Calculated values of density of states near the Fermi level and Fermi velocity, crystals of space group I4_1/amd

The following 6 crystals of space group I4_1/amd were calculated with WC in FLEUR. The table gives their density of states near the Fermi level and Fermi velocity. The calculations use geometries relaxed earlier with PBE. Mean atomic masses are taken from the chemical formulas, not from the calculations.

<table>
<tr><th>crystal</th><th>DOS within 0.2 eV of the Fermi level (states/eV per atom)</th><th>mean atomic mass (u)</th><th>mean Fermi velocity (×10⁵ m/s)</th></tr>
<tr><td>AlSb</td><td>0.526</td><td>74.37</td><td>10.3</td></tr>
<tr><td>Sn</td><td>0.508</td><td>118.71</td><td>12.3</td></tr>
<tr><td>Si</td><td>0.365</td><td>28.09</td><td>12.6</td></tr>
<tr><td>AlAg</td><td>0.355</td><td>67.43</td><td>10.3</td></tr>
<tr><td>TiAl</td><td>0.564</td><td>37.42</td><td>3.0</td></tr>
<tr><td>NbAl</td><td>0.573</td><td>59.94</td><td>4.3</td></tr>
</table>

The Fermi velocity ranges from 3.0 ×10⁵ m/s for TiAl to 12.6 ×10⁵ m/s for Si. Ranked by Fermi velocity, the crystals largely fall in the reverse order in density of states near the Fermi level, but the match is not exact. Compare Sn and AlAg: the Fermi velocity is 12.3 ×10⁵ m/s for Sn and 10.3 ×10⁵ m/s for AlAg, so Sn has the higher Fermi velocity. Its density of states near the Fermi level is nevertheless higher, at 0.508 states/eV per atom against 0.355 states/eV per atom.